We calculated the band gaps of 7 crystals that contain hydrogen with mBEEF as implemented in VASP 6.6.1, and the table that follows reports the values obtained. The structures used here were not relaxed in the present calculations but had previously been relaxed with HSE06+D3. The mean atomic mass listed for each crystal follows from its formula alone and does not come from the calculations.

```json
[
  {"crystal": "HgH6C2", "structure": "P2_1/c", "band gap (eV)": 4.8, "mean atomic mass (u)": 26},
  {"crystal": "H2SeC4N", "structure": "P2_1/c", "band gap (eV)": 3.2, "mean atomic mass (u)": 18},
  {"crystal": "H3SeC4", "structure": "P2_1/c", "band gap (eV)": 2.6, "mean atomic mass (u)": 16},
  {"crystal": "H2C9S2N2Cl2", "structure": "P-1", "band gap (eV)": 1.5, "mean atomic mass (u)": 16},
  {"crystal": "H5C9SClO", "structure": "P-1", "band gap (eV)": 1.5, "mean atomic mass (u)": 12},
  {"crystal": "ZnH6C2", "structure": "P2_1/c", "band gap (eV)": 5.0, "mean atomic mass (u)": 11},
  {"crystal": "MgH6C2", "structure": "P2_1/c", "band gap (eV)": 4.6, "mean atomic mass (u)": 6}
]
```

The values of mean atomic mass give no useful indication of the band gap within this set of crystals.